The data set covers 11 crystals that contain oxygen. For each crystal it gives formation energy, volume per atom, density and density of states near the Fermi level, calculated with PBEsol using VASP.

| crystal | formation energy (eV/atom) | volume per atom (Å³) | density (g/cm³) | DOS within 0.2 eV of the Fermi level (states/eV per atom) |
|---|---|---|---|---|
| NdCrO3 (cubic perovskite) | -2.7486 | 10.88 | 7.454 | 1.57 |
| Sr2NbSnO6 (I4/m) | -2.6040 | 13.67 | 5.867 | 0.19 |
| SrZrFe2O6 (P4/mmm) | -2.1000 | 10.24 | 6.266 | 0.52 |
| Sc2CO (R-3m) | -1.9966 | 11.72 | 4.177 | 0.09 |
| Y2Cr2S3O3 (P-4m2) | -1.8018 | 15.75 | 4.492 | 0.36 |
| SrHfPb2O6 (Fm-3m) | -1.6897 | 16.17 | 7.976 | 1.26 |
| WGeO4 (P4/mmm) | -1.5692 | 9.63 | 9.213 | 0.54 |
| MoSO4 (Cmmm) | -1.0478 | 10.51 | 5.054 | 0.42 |
| PtIrO4 (Cmmm) | -0.7160 | 10.76 | 11.604 | 0.66 |
| SrGaCO2 (P4/mmm) | -0.6475 | 12.72 | 5.255 | 0.65 |
| Cu4SeSO2 (P2) | -0.3228 | 14.19 | 5.809 | 0.43 |

Where the density of states near the Fermi level is higher, the density is usually higher too. NdCrO3 and WGeO4 are one exception to this. The density of states near the Fermi level of NdCrO3 is higher (1.57 states/eV per atom against 0.54 states/eV per atom). Its density is lower (7.454 g/cm³ against 9.213 g/cm³).